Volume per atom and band gap calculated for crystals that contain gallium

The table lists the volume per atom and band gap of 12 crystals that contain gallium, calculated with r2SCAN in the unnamed plane-wave code. The mean atomic mass is not a calculated result but follows directly from the formula.

| crystal | mean atomic mass (u) | volume per atom (Å³) | band gap (eV) |
|---|---|---|---|
| Ga3AlN4 (P-43m) | 36.52 | 11.13 | 2.8 |
| Ga3AlN4 (Amm2) | 36.52 | 11.62 | 2.7 |
| Y2Sc2Ga2InN7 (Imm2) | 44.29 | 12.00 | 1.5 |
| Ga2InN3 (C222_1) | 49.38 | 12.65 | 1.1 |
| CaGaGeH (P3m1) | 45.86 | 17.46 | 0.7 |
| YAlGa6N8 (C2/m) | 40.39 | 10.02 | 0.6 |
| Ga2In2Te5S (Cm) | 103.91 | 33.01 | 0.2 |
| Ga3Rh (Cu3Au type) | 78.02 | 14.69 | 0.0 |
| Ti2GaN (P6_3/mmc) | 44.87 | 12.88 | 0.0 |
| Ga2In2Sb3As (Cm) | 101.16 | 30.28 | 0.0 |
| Ga3As2N (I-4m2) | 62.17 | 18.37 | 0.0 |
| Ga2CO (P3m1) | 41.86 | 12.32 | 0.0 |

In general, the mean atomic mass is higher where the volume per atom is larger. Ga3AlN4 (Amm2) does not follow this tendency: its volume per atom is larger than that of YAlGa6N8 (11.62 Å³ compared with 10.02 Å³), yet its mean atomic mass is lower (36.52 u compared with 40.39 u). The 7 crystals that contain nitrogen have a mean volume per atom of 12.67 Å³. For the others, the mean is 21.55 Å³.